**Crystals that contain copper and their density, net spin moment per atom and mean nearest-neighbour distance**

For 14 crystals that contain copper we compute the density, net spin moment per atom and mean nearest-neighbour distance with PBEsol, using SIESTA, and collect the results in the table below. The calculations do not produce the mean atomic mass. We obtain it from the formula.

```
crystal            mean atomic mass (u)  density (g/cm³)  net moment per atom (μB)  mean nearest-neighbour distance (Å)
CoCu2SiS4 (I-42m)                 42.79             4.18                     0.000                                2.203
Cr2CuS4 (P2/m)                    42.25             4.47                     0.722                                2.360
Cr2CuO3 (C2/m)                    35.92             5.98                     0.167                                2.009
Ta2FeCuO7 (C2)                    53.93             7.05                     0.433                                1.889
Ni2CuO3 (C2/m)                    38.15             7.11                     0.062                                2.002
ZnCuO2 (P4/mmm)                   40.23             7.14                     0.000                                2.105
MnAlCdCu (P4mm)                   64.47             7.49                     0.678                                2.607
LaMnCu2 (P4/mmm)                  80.23             7.82                     0.980                                2.681
CoCu (WC type)                    61.24             9.33                     0.783                                2.458
Co2Cu (CdI2 type)                 60.47             9.34                     1.059                                2.417
CoCu5 (C2/m)                      62.78             9.39                     0.234                                2.492
CoCu (Pmm2)                       61.24             9.40                     0.776                                2.442
CoCu4Pt (R-3m)                    84.70             9.82                     0.283                                2.350
Mn2FeCu4Pt (Pmm2)                 76.87            10.38                     1.300                                2.557
```

- Crystals with a larger mean nearest-neighbour distance mostly have a larger net spin moment per atom as well.
- Compare MnAlCdCu with Co2Cu. The mean nearest-neighbour distance of MnAlCdCu is larger (2.607 Å against 2.417 Å), while its net spin moment per atom is smaller (0.678 μB against 1.059 μB).
- Averaged over the 3 crystals that contain manganese, the net spin moment per atom is 0.986 μB. For the rest of the table it is 0.411 μB.